**On the band gaps of crystals that contain boron**

Calculations with WC in SIESTA were made for 10 crystals that contain boron, and the band gaps obtained from them are listed below. Relaxation of the crystal structures had been carried out earlier, with r2SCAN. The column with the mean atomic mass did not come from the calculations but from the formulas.

| crystal | structure | band gap (eV) | mean atomic mass (u) |
|---|---|---|---|
| InB5Sb4As2 | P3m1 | 0.0 | 67.1 |
| InB5Sb4P2 | P3m1 | 0.0 | 59.8 |
| B3SbAs2 | Imm2 | 0.9 | 50.7 |
| V5SiB2 | I4/mcm | 0.0 | 38.1 |
| AlB3As2P2 | R3m | 0.0 | 33.9 |
| Sc5BN6 | R32 | 1.6 | 26.6 |
| Sc5BN6 | P3m1 | 1.5 | 26.6 |
| Al2BP3 | I-4m2 | 0.8 | 26.3 |
| Al5BN6 | R3 | 4.6 | 19.1 |
| Al2BN3 | P3m1 | 4.4 | 17.8 |

The mean band gap was 3.0 eV for the 4 crystals that contain nitrogen and 0.3 eV for the others. In most cases, a crystal with a higher mean atomic mass than another had a smaller band gap. This did not hold for B3SbAs2 and AlB3As2P2. The mean atomic mass of B3SbAs2 was higher (50.7 u against 33.9 u), while its band gap was larger (0.9 eV against 0.0 eV). Band gaps calculated with WC are usually smaller than measured ones.